Crystals of space group P-3m1, with calculated degrees of spin polarisation near the Fermi level

The degrees of spin polarisation near the Fermi level listed here for 13 crystals of space group P-3m1 are calculated values. We obtained them with r2SCAN+rVV10 in VASP. The crystal structures were relaxed beforehand with a different method, rev-vdW-DF2. The mean atomic mass in the table is not a result of the calculations. It follows directly from the formula.

| crystal | degree of spin polarisation (%) | mean atomic mass (u) |
|---|---|---|
| FeCl2 | 100.0 | 42.25 |
| CoH2O2 | 100.0 | 18.59 |
| FeI2 | 100.0 | 103.21 |
| FeBr2 | 100.0 | 71.88 |
| VSn2S6 | 94.9 | 53.41 |
| ZrVSe2S2 | 78.5 | 60.70 |
| VPtSe4 | 73.8 | 93.65 |
| Zr2VSe6 | 69.6 | 78.58 |
| VPt2Se6 | 65.0 | 101.66 |
| TiPtTe2Se2 | 61.4 | 109.35 |
| CrPtSe4 | 37.1 | 93.83 |
| CrTe2 | 32.0 | 102.40 |
| ReSnSe4 | 6.9 | 103.47 |

As a rule, the mean atomic mass is lower where the degree of spin polarisation near the Fermi level is higher. This is a tendency, not a strict law. Compare FeI2 with Zr2VSe6. Although FeI2 has the higher degree of spin polarisation near the Fermi level (100.0 %, against 69.6 %), its mean atomic mass of 103.21 u is higher than the 78.58 u of Zr2VSe6. The 3 crystals that contain iron have a mean degree of spin polarisation near the Fermi level of 100.0 %. The others have a mean of 61.9 %.